C-axis Drude plasma energy and lattice parameter a of crystals of space group R32

This table holds calculated values of c-axis Drude plasma energy and lattice parameter a for 15 crystals of space group R32. The calculations used r2SCAN and were run in the unnamed code.

| crystal | c-axis Drude plasma energy (eV) | a (Å) |
|---|---|---|
| InAg5 | 7.566 | 5.07 |
| PtRu5 | 6.619 | 4.71 |
| TaAl5 | 4.243 | 5.00 |
| VW2N3 | 6.584 | 4.89 |
| InCu5 | 8.640 | 4.57 |
| Al5W | 4.521 | 4.89 |
| IrRu5 | 8.650 | 4.69 |
| VMo2N3 | 6.534 | 4.89 |
| Au5Sn | 5.940 | 5.13 |
| Al5Mo | 4.474 | 4.90 |
| InPd5 | 3.783 | 4.84 |
| TiAl5 | 4.265 | 4.97 |
| AgAu5 | 7.894 | 5.00 |
| InAu5 | 7.748 | 5.06 |
| Au5Pd | 6.903 | 4.95 |

No crystal in the table exceeds the c-axis Drude plasma energy of IrRu5, and none falls below that of InPd5. Knowing the c-axis Drude plasma energy of a crystal here says little about its lattice parameter a. The c-axis Drude plasma energy does not vary monotonically in the series InCu5 8.640 eV, InAg5 7.566 eV, InAu5 7.748 eV, in which only one element changes down a group. Crystals that contain aluminium (4 in the table) reach a mean c-axis Drude plasma energy of 4.376 eV, compared with 6.987 eV for the rest.